# Maximum gap near the Fermi level and change in volume per atom for point defects in crystals that contain gallium

Below are maximum gap near the Fermi level and change in volume per atom of 11 point defects in crystals that contain gallium, all computed with r2SCAN in the unnamed code.

| crystal | crystal structure | defect | max. gap near the Fermi level (eV) | change in volume (%) |
|---|---|---|---|---|
| GaCuO2 | Pna2_1 | 12.5% Al | 0.3 | −0.8 |
| AlGaInAsP2 | Cm | O-doped, cell of 36 atoms | 0.6 | −1.6 |
| Al2Ga4P5N | C2 | Zn-doped, cell of 36 atoms | 1.1 | 0.0 |
| Zn3GaInO6 | R3m | Sn-doped, cell of 44 atoms | 1.3 | 0.5 |
| Al2Ga2AsP3 | Cm | Ge-doped, cell of 32 atoms | 1.3 | 0.2 |
| GaN | wurtzite | Eu-doped, cell of 36 atoms | 1.5 | 3.2 |
| GaAlP2 | R3m | 25% Si | 1.6 | −1.3 |
| LaGaS2O | Pbcm | P-doped, cell of 40 atoms | 1.7 | 3.6 |
| Al3Ga2InP6 | Cm | Sn-doped, cell of 36 atoms | 1.7 | 1.3 |
| ScAlGa4N6 | Cm | S-doped, cell of 36 atoms | 2.5 | 3.8 |
| Li2AlGaO4 | C222_1 | Ag-doped, cell of 32 atoms | 3.0 | 3.7 |

The largest maximum gap near the Fermi level belongs to Ag-doped Li2AlGaO4 (3.0 eV), the smallest to GaCuO2 with 12.5% Al (0.3 eV). A larger maximum gap near the Fermi level tends to go with a larger change in volume per atom. Compare GaAlP2 with 25% Si with Sn-doped Zn3GaInO6. With 1.6 eV, GaAlP2 with 25% Si has the larger maximum gap near the Fermi level (against 1.3 eV), yet its change in volume per atom of −1.3 % is smaller than the 0.5 % of Sn-doped Zn3GaInO6.